Using CP2K with optB88-vdW, we calculated the mean nearest-neighbour distance, formation energy and density of 16 crystals that contain tungsten, and the results are collected in the table.

| crystal | mean nearest-neighbour distance (Å) | formation energy (eV/atom) | density (g/cm³) |
|---|---|---|---|
| Zr2WSnS8 (P3m1) | 2.544 | -1.184 | 4.743 |
| NbW3S8 (Pmm2) | 2.435 | -1.091 | 6.648 |
| HfWMo2Se3S5 (Pm) | 2.474 | -1.013 | 6.503 |
| NbWSe4 (P-6m2) | 2.594 | -0.700 | 7.404 |
| WMo3Se8 (Imm2) | 2.562 | -0.625 | 7.087 |
| Ti6V3WSi6 (P312) | 2.533 | -0.620 | 5.604 |
| WSe2 (R3m) | 2.557 | -0.539 | 8.864 |
| WSe2 (P6_3mc) | 2.558 | -0.536 | 8.811 |
| Ti6VW3Si6 (P312) | 2.540 | -0.523 | 7.266 |
| WMoTe2S2 (P-6m2) | 2.605 | -0.509 | 7.402 |
| TiAlWC (P-3m1) | 2.285 | -0.446 | 8.262 |
| NbWTe2Se2 (P3m1) | 2.668 | -0.414 | 7.612 |
| WSnSe4 (Imma) | 2.599 | -0.280 | 6.296 |
| W3MoTe6Se2 (Pm) | 2.713 | -0.146 | 8.217 |
| WSnTe3Se (C2/m) | 2.737 | -0.074 | 6.478 |
| ReW3Te6Se2 (Pm) | 2.702 | -0.068 | 8.716 |

Sorting by mean nearest-neighbour distance shows a tendency: the larger the mean nearest-neighbour distance, the higher the formation energy, with some departures. For NbWSe4 (mean nearest-neighbour distance 2.594 Å, formation energy -0.700 eV/atom) and TiAlWC (mean nearest-neighbour distance 2.285 Å, formation energy -0.446 eV/atom), the tendency fails: the larger mean nearest-neighbour distance belongs to NbWSe4, yet its formation energy is lower. ReW3Te6Se2 has the highest formation energy in the table, at -0.068 eV/atom, and Zr2WSnS8 the lowest, at -1.184 eV/atom. Close in mean nearest-neighbour distance, at 2.544 Å and 2.540 Å, the crystals Zr2WSnS8 and Ti6VW3Si6 still differ markedly in formation energy, with -1.184 eV/atom and -0.523 eV/atom. The 4 crystals that contain sulfur have a mean formation energy of -0.949 eV/atom, the others one of -0.414 eV/atom.